# Table of volume per atom, formation energy and density for crystals of four elements

Calculations with PBEsol in GPAW 26.7.0 provide the volume per atom, formation energy and density of 9 crystals of four elements, which are given in the table below. Of the quantities listed, only the mean atomic mass is obtained from the formula rather than from the calculations.

| crystal | structure | volume per atom (Å³) | formation energy (eV/atom) | density (g/cm³) | mean atomic mass (u) |
|---|---|---|---|---|---|
| Cs2LiInCl4 | P4mm | 34.10 | −1.6556 | 3.22 | 66.2 |
| YAl3B2N6 | Cm | 10.58 | −0.9229 | 3.60 | 23.0 |
| Ca6GeSnO2 | Fm-3m | 21.22 | −1.6493 | 3.63 | 46.4 |
| MnCd3As2I2 | P3m1 | 31.72 | −0.1235 | 5.21 | 99.5 |
| Ba3HfTi2O9 | P-3m1 | 13.21 | −3.2553 | 6.96 | 55.3 |
| Cd2GePbO6 | R3 | 12.06 | −1.2139 | 8.27 | 60.1 |
| V2W2Si5Ge3 | Pm | 13.63 | −0.3337 | 8.41 | 69.0 |
| PtSnPb4C4 | P3m1 | 19.11 | 1.1364 | 10.34 | 119.1 |
| NiCuAuSn | Pmm2 | 15.04 | −0.0571 | 12.08 | 109.5 |

On the whole, the crystals with the higher formation energy are also those with the higher mean atomic mass. Not every pair follows this pattern. For YAl3B2N6 the formation energy is −0.9229 eV/atom and for Cs2LiInCl4 it is −1.6556 eV/atom, so YAl3B2N6 has the higher formation energy, yet the mean atomic mass of YAl3B2N6, 23.0 u, is lower than the 66.2 u of Cs2LiInCl4. Separating the 3 crystals that contain oxygen from the others gives mean formation energies of −2.0395 eV/atom and −0.3261 eV/atom, respectively. The highest formation energy is found for PtSnPb4C4 and the lowest for Ba3HfTi2O9.